This report covers 19 crystals that contain nickel. Their density of states near the Fermi level and net spin moment per atom were obtained from PBEsol calculations carried out with FLEUR.

| crystal | structure | DOS within 0.2 eV of the Fermi level (states/eV per atom) | net moment per atom (μB) |
|---|---|---|---|
| Ni3Au | Cu3Au type | 1.69 | 0.4 |
| CoNiRu2 | P3m1 | 1.20 | 0.5 |
| NiPd | Pmmn | 1.57 | 0.5 |
| Ni4Pd | C2/m | 1.65 | 0.6 |
| Ni3Pd | Cu3Au type | 1.60 | 0.6 |
| Co4NiCu5 | P4/mmm | 0.95 | 0.6 |
| CoNiPd2 | P3m1 | 1.22 | 0.8 |
| FeNi6Pt | P4/mmm | 1.23 | 0.9 |
| CoNi3 | P6_3/mmc | 1.52 | 0.9 |
| MnNi2Pt | R-3m | 1.53 | 1.0 |
| MgMn2Ni4Si | R-3m | 0.65 | 1.0 |
| AlFeCoNi | P4mm | 0.89 | 1.1 |
| MnNi2Hg | Heusler | 0.68 | 1.1 |
| FeNiPdPt | Pmmm | 0.85 | 1.2 |
| MnFeNi6 | Fm-3m | 0.78 | 1.2 |
| MnFeCoNi5 | Pmmm | 0.80 | 1.3 |
| Co3Ni | P2/m | 0.83 | 1.4 |
| Co3Ni | Cu3Au type | 1.08 | 1.4 |
| Fe2Co3Ni3 | Fmmm | 0.84 | 1.5 |

Crystals with a larger net spin moment per atom tend to have a lower density of states near the Fermi level, though this is not a strict rule. The tendency does not hold for Co3Ni (Cu3Au type) and MgMn2Ni4Si. The net spin moment per atom of Co3Ni (Cu3Au type) is larger, 1.4 μB compared with 1.0 μB, but its density of states near the Fermi level, 1.08 states/eV per atom, is higher than that of MgMn2Ni4Si, 0.65 states/eV per atom. Another exception appears when MnNi2Pt is compared with Co4NiCu5. Although MnNi2Pt has the larger net spin moment per atom of the two (1.0 μB versus 0.6 μB), its density of states near the Fermi level of 1.53 states/eV per atom is higher than the value of 0.95 states/eV per atom found for Co4NiCu5. The density of states near the Fermi level spans the range from 0.65 states/eV per atom for MgMn2Ni4Si to 1.69 states/eV per atom for Ni3Au.